We calculated the density of states near the Fermi level and work function of 9 films that contain arsenic with r2SCAN. The runs were done in VASP. The table shows the results. The crystal structures were relaxed beforehand with a different method, PBE.

| crystal | crystal structure | film | DOS within 0.2 eV of the Fermi level (states/eV per atom) | work function (eV) |
|---|---|---|---|---|
| NiAs2(001) | Pa-3 | 11.6 Å | 0.2 | 4.897 |
| Mo2AsP(100) | Pmn2_1 | 5.0 Å | 0.4 | 4.639 |
| Sr2LaTaAs4(100) | C2/m | 7.1 Å | 0.5 | 1.875 |
| LaNiIrAs2(100) | P4/nmm | 4.4 Å | 0.5 | 3.829 |
| YMnAs2(100) | P4/nmm | 7.7 Å | 0.5 | 4.000 |
| NbSiAs(100) | P4/nmm | 7.0 Å | 0.5 | 4.482 |
| BaRu2As2(101) | I4/mmm | 7.9 Å | 0.8 | 4.162 |
| NaCuAs(11-20) | P6_3/mmc | 4.1 Å | 0.9 | 4.759 |
| SrCo2As2(101) | I4/mmm | 3.7 Å | 1.5 | 4.482 |

The largest value of the density of states near the Fermi level is 1.5 states/eV per atom, for SrCo2As2(101). The smallest is 0.2 states/eV per atom, for NiAs2(001). Knowing the work function does not help to predict the density of states near the Fermi level in this set.